The table holds 18 point defects in crystals that contain indium. It lists their outward shift of the neighbours, defect formation energy and density of states near the Fermi level. The unnamed code was used to compute these with PBEsol.

| crystal | crystal structure | defect | mean outward shift of neighbours (Å) | defect formation energy (eV) | DOS within 0.4 eV of the Fermi level (states/eV per atom) |
|---|---|---|---|---|---|
| Sc3InO | Pm-3m | O vacancy, cell of 34 atoms | 0.01 | 6.765 | 0.750 |
| InFe3O6 | R3 | Fe-on-In antisite, cell of 40 atoms | −0.07 | 0.758 | 0.703 |
| MnInNi2 | Heusler | Mn vacancy, cell of 31 atoms | 0.04 | 1.461 | 0.688 |
| In2Ni6BiSb | Pmm2 | In vacancy (site 1 of 2), cell of 29 atoms | 0.11 | 2.761 | 0.683 |
| In5CuSe8 | F-43m | In vacancy (4-fold site), cell of 27 atoms | −0.15 | 2.848 | 0.563 |
| InMo6As | Pm-3 | As-on-In antisite, cell of 32 atoms | −0.06 | −0.710 | 0.555 |
| Ca3InO | Pm-3m | In vacancy, cell of 34 atoms | 0.06 | 1.685 | 0.467 |
| In7Sb2As5 | Immm | Sb vacancy, cell of 27 atoms | 0.02 | 0.296 | 0.448 |
| Hf2InN | P6_3/mmc | Hf-on-In antisite, cell of 32 atoms | 0.01 | 0.848 | 0.434 |
| In3Te4 | Fd-3m | Te-on-In antisite (6-fold site), cell of 28 atoms | 0.06 | 1.878 | 0.406 |
| Sc4InN3 | P6_3/mmc | Sc-on-In antisite, cell of 48 atoms | 0.03 | 1.562 | 0.386 |
| RbIn2Au4 | I4/mcm | In-on-Au antisite, cell of 28 atoms | 0.03 | 0.137 | 0.359 |
| In3Cu8Sn | R3m | Cu vacancy (site 4 of 4), cell of 35 atoms | −0.03 | 0.901 | 0.260 |
| GaIn2Sb3 | P3m1 | In-on-Sb antisite (next to 4 In), cell of 24 atoms | −0.01 | 1.211 | 0.201 |
| In4SbPN2 | Cm | N vacancy (site 1 of 2), cell of 31 atoms | −0.14 | −1.328 | 0.192 |
| MnInO3 | P6_3/mmc | O vacancy (4-fold site), cell of 29 atoms | −0.06 | 4.262 | 0.187 |
| InBP2 | P3m1 | P vacancy (4-fold site), cell of 35 atoms | 0.29 | −0.474 | 0.164 |
| Ga6InSb5As2 | R3m | Sb-on-As antisite (next to 1 Ga and 3 In), cell of 42 atoms | 0.14 | 0.445 | 0.047 |

There is no clear trend of the density of states near the Fermi level with the outward shift of the neighbours in this table.

Each defect is neutral. Its energy assumes that atoms come from or go to the pure elements.